Copper-doped crystals: change in volume per atom and density of states near the Fermi level

Each row is one of 8 copper-doped crystals. The columns give the change in volume per atom and density of states near the Fermi level. These are calculated values, obtained with PBEsol in the unnamed code.

| crystal | crystal structure | defect | change in volume (%) | DOS within 0.4 eV of the Fermi level (states/eV per atom) |
|---|---|---|---|---|
| Pd2Si | P-62m | Cu-doped, cell of 27 atoms | -0.7 | 0.183 |
| W | bcc | Cu-doped, cell of 32 atoms | -0.6 | 0.476 |
| MnCo2Ge | Heusler | Cu-doped, cell of 32 atoms | -0.5 | 0.530 |
| MnPd | CsCl type | Cu-doped, cell of 32 atoms | -0.5 | 0.618 |
| LiFeP | P4/nmm | Cu-doped, cell of 24 atoms | 0.4 | 0.396 |
| Co3W | P6_3/mmc | Cu-doped, cell of 24 atoms | 0.5 | 0.820 |
| ZrNi3 | P6_3/mmc | Cu-doped, cell of 24 atoms | 0.6 | 0.365 |
| NiSi | Pmmn | Cu-doped, cell of 32 atoms | 0.6 | 0.311 |

The change in volume per atom does not follow the density of states near the Fermi level in any clear way in these data.